Calculated Fermi velocity and density of states near the Fermi level across crystals of two elements

The table lists the Fermi velocity and density of states near the Fermi level of 13 crystals of two elements, which we calculate with LDA in Quantum ESPRESSO. The crystal structures stem from an earlier PBE relaxation. The formula alone fixes the mean atomic mass, so the calculations do not affect it.

| crystal | structure | mean Fermi velocity (×10⁵ m/s) | DOS within 0.2 eV of the Fermi level (states/eV per atom) | mean atomic mass (u) |
|---|---|---|---|---|
| Ir2P | antifluorite | 9.650 | 0.31 | 138.47 |
| NiSi | zinc blende | 8.347 | 0.49 | 43.39 |
| NiSi | rock salt | 7.711 | 0.61 | 43.39 |
| CoSi2 | fluorite | 7.348 | 0.35 | 38.37 |
| LaC2 | I4/mmm | 7.260 | 0.34 | 54.31 |
| NiSi | P6_3/mmc | 6.811 | 0.51 | 43.39 |
| SiPb3 | R3m | 5.553 | 0.30 | 162.42 |
| MnGa | P4/mmm | 4.849 | 0.51 | 62.33 |
| MnO | rock salt | 3.889 | 0.54 | 35.47 |
| PdS | NiAs type | 3.713 | 0.51 | 69.24 |
| AlFe | CsCl type | 3.092 | 1.12 | 41.41 |
| CoRu | C2/m | 3.078 | 1.31 | 80.00 |
| Ni3Pt | Pmmm | 2.185 | 1.68 | 92.79 |

The Fermi velocity ranges from 2.185 ×10⁵ m/s for Ni3Pt to 9.650 ×10⁵ m/s for Ir2P. Where the density of states near the Fermi level is higher, the Fermi velocity is usually lower. One exception involves NiSi (zinc blende) and SiPb3. The density of states near the Fermi level of NiSi (zinc blende) is higher (0.49 states/eV per atom against 0.30 states/eV per atom), but its Fermi velocity is higher (8.347 ×10⁵ m/s against 5.553 ×10⁵ m/s). The mean Fermi velocity reaches 7.154 ×10⁵ m/s among the 5 crystals that contain silicon and 4.715 ×10⁵ m/s among the rest.